# Computed ionisation energy, electron affinity and band gap for a set of films with (110) faces

We calculated the ionisation energy, electron affinity and band gap of 13 films with (110) faces with PW91 in SIESTA. The results are collected in the table below. The crystal structures were relaxed beforehand with a different method, PBE.

```
crystal        crystal structure                     film  ionisation energy (eV)  electron affinity (eV)  band gap (eV)
InBi(110)            zinc blende                    9.7 Å                    4.02                     3.8           0.23
Ga3SbP2(110)                   –  12 Å, Sb at the surface                    4.00                     3.7           0.30
InAs(110)            zinc blende                   15.3 Å                    4.79                     4.3           0.46
Ge(110)                     Ia-3          7.5 Å, H-capped                    4.49                     4.0           0.52
CsKTe3(110)               Cmc2_1                   20.8 Å                    4.17                     3.6           0.55
GaSb(110)            zinc blende                    8.8 Å                    4.46                     3.9           0.60
Ga3AsP2(110)                   –  12 Å, As at the surface                    4.97                     3.8           1.12
GaP(110)                       –   12 Å, P at the surface                    5.18                     4.0           1.20
AlP(110)             zinc blende                   11.7 Å                    5.61                     4.3           1.27
SiGe(110)            zinc blende          6.0 Å, H-capped                    4.76                     3.1           1.64
Rb2KCrF6(110)              Fm-3m                   12.7 Å                    4.04                     2.0           2.02
NbBO4(110)              I4_1/amd                    6.7 Å                    7.78                     5.2           2.59
Lu2Si2O7(110)               C2/m                    5.3 Å                    6.28                     2.7           3.60
```

Among these crystals, the band gap ranges from 0.23 eV for InBi(110) to 3.60 eV for Lu2Si2O7(110). When the crystals are compared by ionisation energy, those with a higher ionisation energy mostly also have a larger band gap. The tendency does not hold for InAs(110) and Rb2KCrF6(110). For InAs(110), the ionisation energy is 4.79 eV and the band gap is 0.46 eV. For Rb2KCrF6(110), they are 4.04 eV and 2.02 eV. So InAs(110) has the higher ionisation energy but the smaller band gap. Ga3SbP2(110) and Rb2KCrF6(110) have nearly the same ionisation energy (4.00 eV and 4.04 eV), but clearly different band gaps (0.30 eV and 2.02 eV).